## Crystals of space group Imm2: formation energies

The formation energies of 14 crystals of space group Imm2 follow. They were calculated with Quantum ESPRESSO 7.5, using PBEsol. Unlike the other columns, the mean atomic mass follows from the formula.

| crystal | mean atomic mass (u) | formation energy (eV/atom) |
|---|---|---|
| In7As2P5 | 79.2 | -0.2021 |
| Cd2HgSe2S | 102.6 | -0.4381 |
| La2GaPt2As | 135.4 | -1.1271 |
| ZnCd2Te3 | 112.2 | -0.3703 |
| In5Ag7 | 110.8 | -0.0241 |
| Ga8As2PN5 | 50.5 | -0.2021 |
| Ga3In2As5 | 81.3 | -0.2518 |
| Al3GaInSb5 | 87.4 | -0.1045 |
| Si3Ge2Sn | 58.0 | 0.0858 |
| Hf2TiNb4N7 | 62.5 | -1.5351 |
| Ti2Al2CN | 29.3 | -0.5904 |
| Si3Ge4Sn2C | 62.4 | 0.2794 |
| Zn5TeSeS3 | 63.0 | -0.6713 |
| Al3SbAsP | 51.4 | -0.3353 |

The formation energy is highest for Si3Ge4Sn2C, 0.2794 eV/atom, and lowest for Hf2TiNb4N7, -1.5351 eV/atom. The mean atomic mass does not predict the formation energy here. No clear tendency is visible. Compare Hf2TiNb4N7 and Si3Ge4Sn2C. Mean atomic mass: 62.5 u and 62.4 u. Formation energy: -1.5351 eV/atom and 0.2794 eV/atom. Similar mean atomic mass, different formation energy.